## The heat capacity at 300 K, longitudinal speed of sound, entropy at 298 K and effective electron mass of crystals of space group Pm-3m

The table lists the heat capacity at 300 K, longitudinal speed of sound, entropy at 298 K and effective electron mass of 17 crystals of space group Pm-3m, calculated with PBEsol in Quantum ESPRESSO 7.5.

| crystal | isobaric heat capacity at 300 K (J/(K·mol of atoms)) | longitudinal speed of sound (km/s) | entropy at 298 K (J/(K·mol of atoms)) | electron mass (mₑ) |
|---|---|---|---|---|
| Li8Te3S | 22.8 | 4.290 | 27.6 | 0.340 |
| Ca3SbN | 23.0 | 5.902 | 30.2 | 0.138 |
| K4H3Cl | 22.0 | 4.413 | 31.0 | 0.521 |
| K4HF3 | 23.2 | 4.669 | 31.3 | 0.928 |
| Ca4TeS3 | 24.1 | 5.612 | 32.6 | 0.368 |
| Ca4Se3S | 24.1 | 5.359 | 33.3 | 0.375 |
| Sr4SeS3 | 24.3 | 4.890 | 35.7 | 0.391 |
| BaSr3Cl8 | 25.0 | 4.093 | 38.8 | 0.576 |
| Ba4SeS3 | 24.6 | 4.135 | 41.1 | 0.414 |
| Na4Br3Cl | 25.8 | 3.602 | 41.9 | 0.327 |
| SrCa3Te4 | 24.7 | 3.953 | 42.1 | 0.328 |
| Ba4Se3S | 24.8 | 3.853 | 44.2 | 0.399 |
| LiAg3Br4 | 26.1 | 3.230 | 49.3 | 0.197 |
| CsK3Br4 | 26.1 | 2.811 | 52.4 | 0.381 |
| Rb4ICl3 | 26.6 | 2.789 | 53.1 | 0.399 |
| Rb4I3Br | 26.4 | 2.311 | 58.7 | 0.338 |
| CsRb3I4 | 26.3 | 2.177 | 60.5 | 0.330 |

Of the crystals in the table, K4HF3 has the largest effective electron mass (0.928 mₑ) and Ca3SbN has the smallest effective electron mass (0.138 mₑ). Sorting the crystals by effective electron mass leaves the heat capacity at 300 K without any clear order, so the two appear unrelated in this set. Among the crystals, 3 contain potassium. Their mean effective electron mass is 0.610 mₑ, while the other crystals have a mean of 0.351 mₑ.